**Crystals of four elements: maximum atomic spin moments**

Calculated with MS2 in VASP, the maximum atomic spin moments of 10 crystals of four elements are set out below. Each structure had first been relaxed with PBEsol. Mean atomic masses are taken from the formulae and do not come from the calculations. The calculations do not indicate whether all the crystals can be prepared, and some have so far existed only on paper.

| crystal | structure | mean atomic mass (u) | max. spin moment of an atom (μB) |
|---|---|---|---|
| MnHgTeSe | P3m1 | 116 | 4.37 |
| Mn2CoCuSb2 | P-4m2 | 79 | 3.83 |
| BaNbMnBi2 | I-4m2 | 141 | 3.53 |
| VMnSb2Br2 | Pm | 85 | 3.46 |
| MnCrNi2As2 | Pmm2 | 62 | 2.79 |
| Co5Ru2Si2Ge2 | P3m1 | 63 | 1.77 |
| LiFe6Ge3Sn | R3m | 62 | 1.67 |
| LuFe6Si3Ge3 | P-6m2 | 62 | 1.42 |
| HfTi2VO8 | Cmm2 | 38 | 0.96 |
| Ti2TaNbO8 | Immm | 41 | 0.51 |

At 4.37 μB, the maximum atomic spin moment of MnHgTeSe is the largest in the table. The maximum atomic spin moment of Ti2TaNbO8, at 0.51 μB, is the smallest. The maximum atomic spin moments and mean atomic masses broadly rise together: crystals with a larger maximum atomic spin moment mostly show a higher mean atomic mass.

One departure from the tendency involves MnHgTeSe and BaNbMnBi2. Although MnHgTeSe has the larger maximum atomic spin moment of the two, at 4.37 μB against 3.53 μB, its mean atomic mass of 116 u is lower than the 141 u of BaNbMnBi2. The mean maximum atomic spin moment is 3.60 μB for the 5 crystals that contain manganese and 1.27 μB for the remainder.